Calculated minimum optical phonon frequency, density and longitudinal speed of sound of elemental crystals

This table lists 12 elemental crystals with their minimum optical phonon frequency, density and longitudinal speed of sound. All values were calculated with MEAM in LAMMPS 22 Jul 2025.

```
crystal,structure,min. optical phonon at Γ (cm⁻¹),density (g/cm³),longitudinal speed of sound (km/s)
Y,hcp,97.84,4.450,4.125
Pd,P6_3/mmc,62.03,12.006,4.694
Pd,hcp,86.22,11.995,4.700
Pd,Fd-3m,92.49,10.982,4.981
Ir,hcp,144.26,22.529,5.442
Ni,hcp,156.48,8.913,5.851
Co,Fd-3m,75.07,8.518,5.926
Mg,hcp,139.08,1.742,5.976
Li,R-3m,104.32,0.542,6.182
Li,hcp,128.75,0.542,6.198
Al,P6_3/mmc,93.13,2.699,6.674
Al,hcp,119.66,2.690,6.706
```

Crystals with a higher longitudinal speed of sound mostly have a lower density, though not every pair follows this. One exception is Ir: its longitudinal speed of sound is higher than that of Y (5.442 km/s against 4.125 km/s), yet its density is higher, at 22.529 g/cm³ against 4.450 g/cm³. A mean longitudinal speed of sound of 4.792 km/s is found for the 3 crystals that contain palladium, and one of 5.898 km/s for all others. Of all entries, Al (hcp) has the highest longitudinal speed of sound (6.706 km/s) and Y the lowest (4.125 km/s).